In this exercise we work with 7 crystals that contain titanium, whose densities of states near the Fermi level were computed at the vdW-DF level in SIESTA. Before these calculations, all structures were relaxed with a different method, PBEsol. Keep in mind that the mean atomic mass follows from the formula alone.

```
crystal             DOS within 0.2 eV of the Fermi level (states/eV per atom)  mean atomic mass (u)
Ti2ZnPt (P4/mmm)                                                          1.0                  89.0
Ti3PtSi4 (Pm)                                                             0.6                  56.4
TiCrCo2Sb2 (R3m)                                                          0.5                  76.9
Hf2Ti2VN5 (Imm2)                                                          0.5                  57.4
HfTiNbN3 (Imm2)                                                           0.4                  60.2
La2TiCoO6 (P4/mmm)                                                        0.1                  48.1
CaTiB4C4 (P4/m)                                                           0.1                  17.9
```

Mean atomic mass and density of states near the Fermi level tend to move together here, a higher mean atomic mass mostly coming with a higher density of states near the Fermi level. Against the tendency, HfTiNbN3 combines a higher mean atomic mass than Ti3PtSi4 (60.2 u against 56.4 u) with a density of states near the Fermi level that is lower (0.4 states/eV per atom against 0.6 states/eV per atom).